I've put the lattice parameter a and density of 9 crystals of space group I4/mcm that contain oxygen into the table below. The figures come from PET-MAD-S 1.6+D3(BJ) calculations run in UPET 0.3.1. I worked out the mean atomic mass from each formula, so it isn't a product of the calculations.

```
crystal  a (Å)  density (g/cm³)  mean atomic mass (u)
MgZrO3    5.57             4.40                 32.71
SrTiO3    5.50             5.17                 36.70
LaAlO3    5.32             6.66                 42.78
SrHfO3    5.72             7.70                 62.82
SrZrO3    5.74             5.48                 45.37
SiO2      5.60             2.71                 20.03
SrSnO3    5.66             6.43                 50.87
PbZrO3    5.78             8.22                 69.28
BaZrO3    5.92             6.24                 55.31
```

The table suggests that the lattice parameter a tends to be larger in crystals whose mean atomic mass is higher, at least as a rule. LaAlO3 goes against this: its mean atomic mass is higher than that of SiO2 (42.78 u against 20.03 u), yet its lattice parameter a is smaller (5.32 Å against 5.60 Å). If you take the 4 crystals that contain zirconium, their mean lattice parameter a comes to 5.75 Å, against 5.56 Å for the remainder.